Results for crystals of space group Imma: formation energy, volume per atom and density

The table below contains 16 crystals of space group Imma, together with their formation energy, volume per atom and density as calculated in SIESTA with PBE. The mean atomic mass follows from the chemical formula alone and is not a result of the calculations.

```
crystal   formation energy (eV/atom)  mean atomic mass (u)  volume per atom (Å³)  density (g/cm³)
Si2C                            0.44                  22.7                  12.5             3.01
MgZnSiO4                       −2.33                  26.0                   9.9             4.36
ZnAlGaO4                       −2.22                  32.3                  10.3             5.18
MgGa2O4                        −2.11                  32.5                  10.7             5.06
ZnNi2O4                        −1.03                  35.3                  10.2             5.75
ZrTi3N4                        −1.91                  36.4                  10.4             5.81
SrNbO3                         −3.03                  45.7                  13.3             5.69
LaGaO3                         −2.71                  51.3                  12.3             6.92
PdGeO2                         −0.77                  52.8                  13.9             6.29
SrHfO3                         −3.45                  62.8                  14.0             7.44
WS3                            −0.38                  70.0                  19.7             5.91
TiSnSe4                        −0.72                  80.4                  26.4             5.07
PdPbO2                         −0.80                  86.4                  15.9             9.00
TiVRe                          −0.29                  95.0                  15.6            10.10
ZrHfMn                          0.00                 108.2                  18.5             9.69
RbHg2                          −0.28                 162.2                  32.4             8.31
```

The highest density in the table belongs to TiVRe, at 10.10 g/cm³, and the lowest to Si2C, at 3.01 g/cm³. In most cases, the crystals with a higher mean atomic mass are also those with a higher density.

An exception is found in TiSnSe4 and ZrTi3N4: although the mean atomic mass of TiSnSe4 is higher (80.4 u against 36.4 u), its density is lower than that of ZrTi3N4 (5.07 g/cm³ against 5.81 g/cm³). The heavier atoms of TiSnSe4 would by themselves raise its density. Its volume per atom, however, is 26.4 Å³, against 10.4 Å³ for ZrTi3N4, and this is what makes TiSnSe4 the less dense of the two.